We calculated the elastic constant C44, elastic constant C12 and elastic constant C13 of 18 crystals of two elements with HSE06, using the unnamed code, and collect the results here.

```
crystal	C44 (GPa)	C12 (GPa)	C13 (GPa)
Gd2C (R-3m)	13	38.17	17.2
La2Se3 (P-3m1)	32	52.56	42.5
In2Co (P4/mmm)	33	43.01	59.6
SrO (NiAs type)	35	67.28	29.4
PtPb (NiAs type)	40	98.88	73.2
Ti2In (P6_3/mmc)	59	113.62	35.9
Cu2Ir (CdI2 type)	62	151.59	113.1
Al3Co (P6_3/mmc)	72	141.39	43.5
RhPb (NiAs type)	82	120.59	98.9
IrPb (NiAs type)	91	129.87	116.7
NbAl (P4/mmm)	113	34.01	106.2
V2In (I4/mmm)	115	121.18	91.8
TaPd (P4/nmm)	128	213.30	174.4
CoMo2 (I4/mcm)	142	235.29	189.4
Mn2Al (I4/mmm)	178	64.22	167.2
WGe2 (I4/mmm)	181	114.23	93.6
WB (I4_1/amd)	254	242.42	245.6
TaN (WC type)	264	215.02	146.3
```

Of all the crystals listed, WB has the highest elastic constant C12 (242.42 GPa) and NbAl the lowest (34.01 GPa). The elastic constant C12 and the elastic constant C13 tend to move in the same direction here, so crystals with a higher elastic constant C12 generally have a higher elastic constant C13. The trend does not hold for Al3Co and Mn2Al. With 141.39 GPa against 64.22 GPa, Al3Co has the higher elastic constant C12, and still its elastic constant C13, at 43.5 GPa, is lower than that of Mn2Al, at 167.2 GPa.